## Films with (11-20) faces that contain phosphorus: surface energy, electron affinity and minimum direct gap

The table lists surface energy, electron affinity and minimum direct gap for 10 films with (11-20) faces that contain phosphorus, calculated with PBEsol in VASP.

```json
[
  {"crystal": "Al3In2As3P2(11-20)", "crystal structure": "R3m", "film": "6.1 Å", "surface energy (J/m²)": 0.76, "electron affinity (eV)": 4.91, "minimum direct gap (eV)": 0.5},
  {"crystal": "AlGa3As3P(11-20)", "crystal structure": "R3m", "film": "9.9 Å", "surface energy (J/m²)": 0.75, "electron affinity (eV)": 4.41, "minimum direct gap (eV)": 1.1},
  {"crystal": "GaIn2P3(11-20)", "crystal structure": "P3m1", "film": "6.1 Å", "surface energy (J/m²)": 0.74, "electron affinity (eV)": 4.77, "minimum direct gap (eV)": 0.8},
  {"crystal": "SrCd2SbP(11-20)", "crystal structure": "P3m1", "film": "6.8 Å", "surface energy (J/m²)": 0.60, "electron affinity (eV)": 3.66, "minimum direct gap (eV)": 0.4},
  {"crystal": "AlGaIn3P5(11-20)", "crystal structure": "R3m", "film": "4.0 Å", "surface energy (J/m²)": 0.60, "electron affinity (eV)": 3.74, "minimum direct gap (eV)": 2.0},
  {"crystal": "AlIn4As2P3(11-20)", "crystal structure": "R3m", "film": "8.3 Å", "surface energy (J/m²)": 0.60, "electron affinity (eV)": 3.99, "minimum direct gap (eV)": 1.3},
  {"crystal": "InBSbP(11-20)", "crystal structure": "P3m1", "film": "7.8 Å", "surface energy (J/m²)": 0.52, "electron affinity (eV)": 4.00, "minimum direct gap (eV)": 1.0},
  {"crystal": "AlGaPN(11-20)", "crystal structure": "R3m", "film": "6.9 Å", "surface energy (J/m²)": 0.52, "electron affinity (eV)": 4.19, "minimum direct gap (eV)": 0.7},
  {"crystal": "Ga2PN(11-20)", "crystal structure": "R3m", "film": "3.5 Å", "surface energy (J/m²)": 0.47, "electron affinity (eV)": 3.34, "minimum direct gap (eV)": 2.5},
  {"crystal": "Al3AsPN(11-20)", "crystal structure": "P3m1", "film": "3.7 Å", "surface energy (J/m²)": 0.35, "electron affinity (eV)": 3.89, "minimum direct gap (eV)": 1.7}
]
```

Ga2PN(11-20) has the smallest electron affinity in the table, at 3.34 eV. The largest electron affinity, 4.91 eV, is found for Al3In2As3P2(11-20). Crystals with a larger electron affinity tend to have a higher surface energy. The tendency does not hold in every case. Compare InBSbP(11-20) and SrCd2SbP(11-20): the former has the larger electron affinity (4.00 eV against 3.66 eV), but its surface energy is lower (0.52 J/m² against 0.60 J/m²). The comparison of AlGaPN(11-20) with AlGaIn3P5(11-20) is also not in line with the tendency: AlGaPN(11-20) has the larger electron affinity of the two (4.19 eV for AlGaPN(11-20), 3.74 eV for AlGaIn3P5(11-20)), and nevertheless its surface energy is lower (0.52 J/m² for AlGaPN(11-20), 0.60 J/m² for AlGaIn3P5(11-20)).